We calculated work function and density of states near the Fermi level for 8 films that contain nickel with LDA. CP2K was used for all runs. The results are listed below. Before these calculations, all structures had been relaxed with PBE.

\begin{tabular}{lrrrr}
\hline
crystal & crystal structure & film & work function (eV) & DOS within 0.2 eV of the Fermi level (states/eV per atom) \\
\hline
Ni2PI(010) & Cm & 7.4 Å & 5.096 & 0.550 \\
ZrNi(010) & Cmcm & 20.0 Å & 3.858 & 0.873 \\
CoNiGe2(010) & Pmn2\_1 & 21.3 Å & 4.658 & 0.630 \\
Al2CoNi(110) & P4/mmm & 8.2 Å & 4.930 & 0.584 \\
CrNiTe2(11-20) & – & 8 Å, Te at the surface & 4.745 & 0.781 \\
Ni2B(101) & I4/mcm & 8.1 Å & 5.062 & 0.638 \\
NiCuAgSn(100) & Pmn2\_1 & 4.5 Å & 4.664 & 0.569 \\
CoNiSi2(010) & Pmc2\_1 & 11.6 Å & 4.219 & 0.502 \\
\hline
\end{tabular}

The highest density of states near the Fermi level is found for ZrNi(010), with 0.873 states/eV per atom. The lowest is found for CoNiSi2(010), with 0.502 states/eV per atom. No clear link between the work function and the density of states near the Fermi level is seen here. Averaged over the 3 crystals that contain cobalt, the density of states near the Fermi level is 0.572 states/eV per atom. Over the remaining crystals it is 0.682 states/eV per atom.